# Sheets that contain sulfur and their minimum direct gap and mean nearest-neighbour distance

The minimum direct gap and mean nearest-neighbour distance of 8 sheets that contain sulfur were calculated with PBE+D3(BJ) in GPAW, and the results are collected in the following table.

```
crystal                       form  minimum direct gap (eV)  mean nearest-neighbour distance (Å)
TaV2AsS6              single layer                    0.296                                 2.26
ZrHf3Se7S             single layer                    0.494                                 2.64
ZrTi2SnS8                 2 layers                    0.497                                 2.45
AlInCdS4        parallel, S over S                    0.889                                 2.38
In2SeS     turned 180°, Se over In                    1.289                                 2.59
Re3S4Cl                   2 layers                    1.385                                 2.38
NbReWS6               single layer                    1.431                                 2.40
GaIn3S4                   2 layers                    1.484                                 2.46
```

The largest minimum direct gap in the table belongs to GaIn3S4 (1.484 eV), the smallest minimum direct gap to TaV2AsS6 (0.296 eV). A comparison of the minimum direct gap and mean nearest-neighbour distance columns reveals no consistent trend.